**Computed density of states near the Fermi level and distance to the site's neighbours for point defects in crystals that contain indium**

In a series of VASP calculations with r2SCAN, the density of states near the Fermi level and distance to the site's neighbours were determined for 11 point defects in crystals that contain indium, and the table summarizes the outcome.

| crystal | crystal structure | defect | DOS within 0.4 eV of the Fermi level (states/eV per atom) | mean distance to neighbours (Å) |
|---|---|---|---|---|
| YIn3N4 | Pm-3m | Se-doped, cell of 32 atoms | 0.050 | 2.6205 |
| Al3In3P2N4 | P3m1 | 11.1% Ge | 0.082 | 2.4972 |
| Ga2InBi2Sb | P3m1 | Ge-doped, cell of 24 atoms | 0.134 | 2.8106 |
| InB3P4 | P-4m2 | 12.5% Se | 0.193 | 2.1844 |
| In2BiAs | – | 25% Se, sheet | 0.197 | 2.8570 |
| GaInTe2 | R-3m | 25% As | 0.283 | 2.7917 |
| Al5InAs6 | P-3m1 | 20% Pb | 0.307 | 3.1480 |
| GaIn2Te2Se | P3m1 | Si-doped, cell of 24 atoms | 0.362 | 2.8480 |
| In2Ag | I4/mcm | 12.5% Cd | 0.372 | 3.0069 |
| In4Te3 | R-3m | Pb-doped, cell of 28 atoms | 0.390 | 3.2235 |
| InTlBi2 | Pmma | 25% Mg | 0.463 | 3.4505 |

As a rule, though not without exceptions, the crystals with a higher density of states near the Fermi level are also those with a larger distance to the site's neighbours. One pair that departs from this trend is InB3P4 with 12.5% Se and Se-doped YIn3N4. Although the density of states near the Fermi level of InB3P4 with 12.5% Se is higher (0.193 states/eV per atom compared with 0.050 states/eV per atom), its distance to the site's neighbours of 2.1844 Å is smaller than the 2.6205 Å found for Se-doped YIn3N4. The calculated distance to the site's neighbours reaches its largest value for InTlBi2 with 25% Mg, namely 3.4505 Å, and its smallest for InB3P4 with 12.5% Se, namely 2.1844 Å.